# Calculated density of states near the Fermi level and mean nearest-neighbour distance of films with (101) faces

For 7 films with (101) faces, the density of states near the Fermi level and mean nearest-neighbour distance given below were calculated with PBEsol in the unnamed code.

| crystal | crystal structure | film | DOS within 0.2 eV of the Fermi level (states/eV per atom) | mean nearest-neighbour distance (Å) |
|---|---|---|---|---|
| La2BiTe(101) | I4_1/amd | 11.6 Å | 0.5 | 3.136 |
| Th4AgAu(101) | – | 9 Å, Au at the surface | 1.3 | 3.026 |
| Th4ZnCu(101) | – | 9 Å, Zn at the surface | 1.3 | 2.946 |
| Zr4AgAu(101) | P4/mmm | 12.5 Å | 0.9 | 2.942 |
| Sc2Sb(101) | P4/nmm | 14.7 Å | 1.3 | 2.885 |
| Ti3Pd2Bi(101) | – | 12 Å, Bi at the surface | 0.8 | 2.705 |
| MnAl(101) | P4/mmm | 8.5 Å | 0.8 | 2.564 |

La2BiTe(101) has the largest mean nearest-neighbour distance in the table, at 3.136 Å, and MnAl(101) the smallest, at 2.564 Å. No consistent trend links the density of states near the Fermi level to the mean nearest-neighbour distance here. Th4ZnCu(101) and Zr4AgAu(101) have nearly the same mean nearest-neighbour distance, 2.946 Å and 2.942 Å, but clearly different values of density of states near the Fermi level, 1.3 states/eV per atom and 0.9 states/eV per atom.